Table of mean nearest-neighbour distance and transverse speed of sound for crystals that contain silicon

Below are 9 crystals that contain silicon. Their mean nearest-neighbour distance and transverse speed of sound were computed at the r2SCAN level with the unnamed plane-wave code.

| crystal | structure | mean nearest-neighbour distance (Å) | transverse speed of sound (km/s) |
|---|---|---|---|
| NbRuSi | half-Heusler | 2.5489 | 2.778 |
| SiGe2Sn | P-4m2 | 2.4862 | 3.094 |
| ZnCd2Co6Si3 | Cmmm | 2.4034 | 3.331 |
| SiGe5 | P-3m1 | 2.4258 | 3.473 |
| HfTiSi4 | F222 | 2.5796 | 4.260 |
| Si3Ge | R3m | 2.3693 | 4.593 |
| Si13Sn | R3 | 2.3669 | 4.838 |
| SiGe2SnO8 | Pm | 1.8590 | 4.858 |
| MgZnSi2O6 | R3 | 1.8108 | 4.929 |

Compare any two crystals in the table. In most cases, the one with the higher transverse speed of sound has the smaller mean nearest-neighbour distance. An example against the trend is HfTiSi4 compared with SiGe2Sn. With 4.260 km/s against 3.094 km/s, HfTiSi4 has the higher transverse speed of sound. Its mean nearest-neighbour distance, however, is larger: 2.5796 Å against 2.4862 Å. Take Si13Sn (transverse speed of sound 4.838 km/s) and SiGe2SnO8 (transverse speed of sound 4.858 km/s). These values are close. The mean nearest-neighbour distances, 2.3669 Å and 1.8590 Å, are not. These results do not show which crystals can actually be made. Some of the crystals are known only from calculations.